This table collects 8 films with (0001) faces. Their ionisation energy and minimum direct gap were calculated with Quantum ESPRESSO 7.5 at the PBE level.

| crystal | crystal structure | film | ionisation energy (eV) | minimum direct gap (eV) |
|---|---|---|---|---|
| Sn(0001) | P6_3/mmc | 7.7 Å, H-capped | 4.7 | 0.153 |
| SiGe(0001) | R-3m | 19.4 Å, H-capped | 4.6 | 0.892 |
| Si(0001) | P6_3/mmc | 12.6 Å, H-capped | 4.6 | 1.274 |
| Ge5S4O6(0001) | – | 10 Å, S at the surface | 5.5 | 1.887 |
| MgTiO3(0001) | – | 9 Å, Ti at the surface | 4.3 | 2.315 |
| La2I3Cl3(0001) | – | 9 Å, I at the surface | 6.1 | 2.378 |
| AlGaO3(0001) | R-3 | 13.4 Å | 6.5 | 3.579 |
| LiTaO3(0001) | R-3 | 4.8 Å | 6.6 | 4.522 |

At the upper end of the minimum direct gap range is LiTaO3(0001), with 4.522 eV. At the lower end is Sn(0001), with 0.153 eV. There is a general trend in the table for the ionisation energy to be higher where the minimum direct gap is larger. An example that goes the other way: the minimum direct gap of MgTiO3(0001) (2.315 eV) is larger than that of Sn(0001) (0.153 eV), and still MgTiO3(0001) has a lower ionisation energy, 4.3 eV compared with 4.7 eV. Of the crystals in the table, 4 contain oxygen. Their mean minimum direct gap is 3.076 eV, while the rest average 1.174 eV.